Calculated shear modulus, formation energy and mean nearest-neighbour distance of crystals that contain sulfur

For 10 crystals that contain sulfur, the shear modulus, formation energy and mean nearest-neighbour distance given in the table were obtained from PET-OMAD-S calculations performed with UPET 0.3.1. The column of mean atomic masses is derived from the formulas and is not a result of the calculations.

<table>
<tr><th>crystal</th><th>structure</th><th>shear modulus (GPa)</th><th>formation energy (eV/atom)</th><th>mean nearest-neighbour distance (Å)</th><th>mean atomic mass (u)</th></tr>
<tr><td>Hg4TeSe2S</td><td>Cm</td><td>13</td><td>−0.1712</td><td>2.619</td><td>140</td></tr>
<tr><td>Cu4BiSb3S8</td><td>Pm</td><td>27</td><td>−0.3036</td><td>2.325</td><td>68</td></tr>
<tr><td>Sn2Pb2TeSeS2</td><td>Pm</td><td>16</td><td>−0.4251</td><td>2.820</td><td>115</td></tr>
<tr><td>CuInS2</td><td>P-4m2</td><td>24</td><td>−0.5085</td><td>2.335</td><td>61</td></tr>
<tr><td>Zn2Cd2HgSeS4</td><td>Cm</td><td>21</td><td>−0.5869</td><td>2.415</td><td>76</td></tr>
<tr><td>Zn2Cd2SeS3</td><td>Cm</td><td>23</td><td>−0.6713</td><td>2.402</td><td>66</td></tr>
<tr><td>Mg2Zn3Hg3S8</td><td>P3m1</td><td>19</td><td>−0.7090</td><td>2.400</td><td>69</td></tr>
<tr><td>Zn2SeS</td><td>P-4m2</td><td>31</td><td>−0.7426</td><td>2.359</td><td>60</td></tr>
<tr><td>Mg2Cd2Se3S</td><td>Cm</td><td>14</td><td>−0.9122</td><td>2.531</td><td>68</td></tr>
<tr><td>Mg4Te2SeS</td><td>Aem2</td><td>13</td><td>−1.0561</td><td>2.557</td><td>58</td></tr>
</table>

A mean shear modulus of 14 GPa is found for the 3 crystals that contain tellurium, against 23 GPa for the remaining crystals. Across the table, the shear modulus generally runs opposite to the mean nearest-neighbour distance: where the mean nearest-neighbour distance is larger, the shear modulus is usually lower. For Sn2Pb2TeSeS2 and Mg4Te2SeS the tendency does not hold. With 2.820 Å, the mean nearest-neighbour distance of Sn2Pb2TeSeS2 is larger than the 2.557 Å of Mg4Te2SeS, yet its shear modulus, 16 GPa, is higher than 13 GPa.